Calculated distance to the site's neighbours and change in volume per atom for point defects in crystals that contain tellurium

Here are 9 point defects in crystals that contain tellurium with their distance to the site's neighbours and change in volume per atom, calculated with r2SCAN+D3(BJ) using VASP 6.6.1.

```json
[
  {"crystal": "W2Te3S", "crystal structure": "Pm", "defect": "12.5% Sb", "mean distance to neighbours (Å)": 2.524, "change in volume (%)": 2.63},
  {"crystal": "As2Te3", "crystal structure": "R-3m", "defect": "S-doped, cell of 35 atoms", "mean distance to neighbours (Å)": 3.148, "change in volume (%)": 1.17},
  {"crystal": "Mo2TeSeS2", "crystal structure": "P3m1", "defect": "Br-doped, cell of 24 atoms", "mean distance to neighbours (Å)": 2.660, "change in volume (%)": 0.74},
  {"crystal": "Al2TeSe", "crystal structure": "P3m1", "defect": "Cd-doped, cell of 32 atoms", "mean distance to neighbours (Å)": 2.650, "change in volume (%)": -0.47},
  {"crystal": "Sb2TeSe2", "crystal structure": "R3m", "defect": "As-doped, cell of 35 atoms", "mean distance to neighbours (Å)": 2.712, "change in volume (%)": -1.50},
  {"crystal": "ZrHfTeSe3", "crystal structure": "P3m1", "defect": "As-doped, cell of 24 atoms", "mean distance to neighbours (Å)": 2.652, "change in volume (%)": -1.98},
  {"crystal": "TiSnTe2S2", "crystal structure": "P3m1", "defect": "Ga-doped, cell of 24 atoms", "mean distance to neighbours (Å)": 2.406, "change in volume (%)": -2.19},
  {"crystal": "In8TeSe6S", "crystal structure": "Cm", "defect": "12.5% Zn", "mean distance to neighbours (Å)": 2.498, "change in volume (%)": -3.15},
  {"crystal": "CrSiTe3", "crystal structure": "R-3", "defect": "B-doped, cell of 30 atoms", "mean distance to neighbours (Å)": 2.188, "change in volume (%)": -4.01}
]
```

On the whole, the change in volume per atom rises with the distance to the site's neighbours in this table. As-doped Sb2TeSe2 doesn't follow this. Its distance to the site's neighbours is larger than that of W2Te3S with 12.5% Sb (2.712 Å against 2.524 Å), yet its change in volume per atom, −1.50 %, is smaller than the 2.63 % of W2Te3S with 12.5% Sb.

With 2.524 Å for W2Te3S with 12.5% Sb and 2.498 Å for In8TeSe6S with 12.5% Zn, the distance to the site's neighbours is close, but the change in volume per atom comes out at 2.63 % and −3.15 % respectively. S-doped As2Te3 has the largest distance to the site's neighbours in the table, at 3.148 Å, and B-doped CrSiTe3 the smallest, at 2.188 Å.